Listed here are 20 films that contain nickel together with their mean nearest-neighbour distance and surface energy, each calculated with MACE-MPA-0 in MACE.

\begin{tabular}{lrrrr}
\hline
crystal & crystal structure & film & mean nearest-neighbour distance (Å) & surface energy (J/m²) \\
\hline
Al4Ni(110) & I4/m & 8.6 Å & 2.47 & 0.54 \\
NiPdBi2(11-20) & P-3m1 & 4.3 Å & 2.62 & 0.55 \\
In2Ni3Bi2(001) & C2/m & 15.7 Å & 2.62 & 0.56 \\
AlNi2As(010) & Pmc2\_1 & 17.0 Å & 2.36 & 0.88 \\
NiPtGe2(100) & Pmn2\_1 & 3.6 Å & 2.46 & 0.92 \\
ThNi2P2(100) & P4/nmm & 6.1 Å & 2.40 & 1.18 \\
NiGe(001) & Pnma & 5.7 Å & 2.37 & 1.21 \\
Al5Ni2(11-20) & R-3m & 5.6 Å & 2.43 & 1.23 \\
Ti2NiSn(100) & Ama2 & 9.1 Å & 2.61 & 1.30 \\
CoNi2Si6(11-20) & P-3m1 & 5.7 Å & 2.30 & 1.34 \\
NiPdGe2(010) & Pmc2\_1 & 6.0 Å & 2.44 & 1.34 \\
MnGaNi2(100) & I4/mmm & 3.7 Å & 2.48 & 1.65 \\
MnNi(110) & CsCl type & 10.3 Å & 2.49 & 1.71 \\
Ni4SiGe(100) & Pmn2\_1 & 7.5 Å & 2.36 & 1.81 \\
CoNiGe2(010) & Pmc2\_1 & 17.9 Å & 2.35 & 1.83 \\
Ni3Pt(111) & Cu3Au type & 8.3 Å & 2.54 & 1.86 \\
Ni3Pd2(001) & C2/m & 10.9 Å & 2.50 & 1.92 \\
TiNi2Pt2Mo(010) & Cm & 4.1 Å & 2.47 & 2.11 \\
CoNiRu(11-20) & P3m1 & 6.4 Å & 2.44 & 2.43 \\
FeNiB2(100) & Pmn2\_1 & 4.6 Å & 1.93 & 2.45 \\
\hline
\end{tabular}

No clear relation between the mean nearest-neighbour distance and the surface energy is apparent in this table. Although the mean nearest-neighbour distance is almost identical for Al5Ni2(11-20) and CoNiRu(11-20), at 2.43 Å and 2.44 Å, their surface energy differs markedly: 1.23 J/m² against 2.43 J/m².